Computed maximum gap near the Fermi level, distance to the site's neighbours and change in volume per atom of point defects in crystals that contain indium

For 13 point defects in crystals that contain indium I computed maximum gap near the Fermi level, distance to the site's neighbours and change in volume per atom at the PBE level in the unnamed code. The table gives the values.

```json
[
  {"crystal": "In2PO5", "crystal structure": "P-1", "defect": "F-doped, cell of 32 atoms", "max. gap near the Fermi level (eV)": 1.553, "mean distance to neighbours (Å)": 1.6406, "change in volume (%)": 6.04},
  {"crystal": "Ga5InN6", "crystal structure": "P3m1", "defect": "As-doped, cell of 36 atoms", "max. gap near the Fermi level (eV)": 0.582, "mean distance to neighbours (Å)": 2.3237, "change in volume (%)": 4.32},
  {"crystal": "ScAlIn2O6", "crystal structure": "P-6m2", "defect": "F-doped, cell of 30 atoms", "max. gap near the Fermi level (eV)": 1.939, "mean distance to neighbours (Å)": 2.1343, "change in volume (%)": 2.70},
  {"crystal": "LiInTl2F6", "crystal structure": "Fm-3m", "defect": "Sn-doped, cell of 40 atoms", "max. gap near the Fermi level (eV)": 2.522, "mean distance to neighbours (Å)": 2.1789, "change in volume (%)": 0.99},
  {"crystal": "Ga4In3As2P5", "crystal structure": "Cm", "defect": "11.1% Sn", "max. gap near the Fermi level (eV)": 0.399, "mean distance to neighbours (Å)": 2.6123, "change in volume (%)": 0.85},
  {"crystal": "Sc5In2N7", "crystal structure": "C2/m", "defect": "C-doped, cell of 28 atoms", "max. gap near the Fermi level (eV)": 0.591, "mean distance to neighbours (Å)": 2.2958, "change in volume (%)": 0.82},
  {"crystal": "AlInO3", "crystal structure": "P6_3/mmc", "defect": "Si-doped, cell of 30 atoms", "max. gap near the Fermi level (eV)": 1.907, "mean distance to neighbours (Å)": 1.7818, "change in volume (%)": 0.77},
  {"crystal": "ScInN2", "crystal structure": "P3m1", "defect": "O-doped, cell of 36 atoms", "max. gap near the Fermi level (eV)": 1.239, "mean distance to neighbours (Å)": 2.2143, "change in volume (%)": 0.72},
  {"crystal": "Sc3In2N5", "crystal structure": "C2/m", "defect": "25% Cd", "max. gap near the Fermi level (eV)": 1.684, "mean distance to neighbours (Å)": 2.3976, "change in volume (%)": 0.49},
  {"crystal": "AlInP2", "crystal structure": "P-4m2", "defect": "Sn-doped, cell of 32 atoms", "max. gap near the Fermi level (eV)": 1.224, "mean distance to neighbours (Å)": 2.5962, "change in volume (%)": 0.43},
  {"crystal": "GaInAsP", "crystal structure": "I2_12_12_1", "defect": "12.5% Cd", "max. gap near the Fermi level (eV)": 0.270, "mean distance to neighbours (Å)": 2.6112, "change in volume (%)": -0.21},
  {"crystal": "GaIn2P3", "crystal structure": "Imm2", "defect": "Mg-doped, cell of 30 atoms", "max. gap near the Fermi level (eV)": 0.789, "mean distance to neighbours (Å)": 2.5313, "change in volume (%)": -0.52},
  {"crystal": "Zn2InAgSe4", "crystal structure": "Cm", "defect": "Mg-doped, cell of 32 atoms", "max. gap near the Fermi level (eV)": 0.218, "mean distance to neighbours (Å)": 2.5744, "change in volume (%)": -1.15}
]
```

As a rule, the distance to the site's neighbours is smaller where the maximum gap near the Fermi level is larger, though not in every case. An exception is Sn-doped LiInTl2F6: its maximum gap near the Fermi level (2.522 eV) is larger than that of F-doped In2PO5 (1.553 eV), yet its distance to the site's neighbours (2.1789 Å) is larger than that of F-doped In2PO5 (1.6406 Å). The largest maximum gap near the Fermi level in the table belongs to Sn-doped LiInTl2F6 (2.522 eV), the smallest to Mg-doped Zn2InAgSe4 (0.218 eV).